Calculated Sommerfeld coefficient and maximum instantaneous d-shell moment are given for 19 crystals that contain titanium. The calculations used PBEsol+DMFT and were run in w2dynamics 1.1.5 on the bands of Quantum ESPRESSO 7.5. The input structures were relaxed with r2SCAN prior to this work. The calculations assume a paramagnet at 600 K.

```
crystal,structure,Sommerfeld coefficient γ (mJ/(K²·mol of atoms)),max. instantaneous moment of a d shell (μB)
TiV3Mo8,P-4m2,5.2,2.1
TiAlAg2,P4/mmm,3.2,1.8
TiNbCo4,P4_122,6.4,1.8
TiAlCu,Imma,5.4,1.7
TiPt,R-3m,3.8,1.6
Ti2FeCoSb2,R3m,6.9,1.9
TiTaN,P4/nmm,0.9,1.5
HfTiO,P2/c,0.8,1.5
TiMo3CN3,P3m1,1.2,1.7
Hf2TiN3,P2_1/m,0.9,1.5
TiAl3Ni2,P-3m1,1.5,1.7
TiS2,I4_1/amd,0.2,1.5
Ti3N,P6_322,1.0,1.6
Ti2GaC,R-3m,0.9,1.5
TiAl2Pt,P4/mmm,0.9,1.6
Hf3TiN4,Pmmm,0.9,1.5
LaYTi2O6,P4/mmm,1.3,1.3
ZrTiCN,R3m,0.8,1.5
TiPt,Pmma,2.9,1.6
```

Of the crystals listed, Ti2FeCoSb2 has the largest Sommerfeld coefficient, at 6.9 mJ/(K²·mol of atoms), and TiS2 the smallest, at 0.2 mJ/(K²·mol of atoms). There is a tendency for the maximum instantaneous d-shell moment to be larger in crystals whose Sommerfeld coefficient is larger, with some exceptions. LaYTi2O6 and TiAl2Pt do not follow this tendency. LaYTi2O6 has the larger Sommerfeld coefficient (1.3 mJ/(K²·mol of atoms) against 0.9 mJ/(K²·mol of atoms)), but its maximum instantaneous d-shell moment (1.3 μB) is smaller than that of TiAl2Pt (1.6 μB). A mean Sommerfeld coefficient of 0.9 mJ/(K²·mol of atoms) is found for the 6 crystals that contain nitrogen, and one of 3.0 mJ/(K²·mol of atoms) for the rest.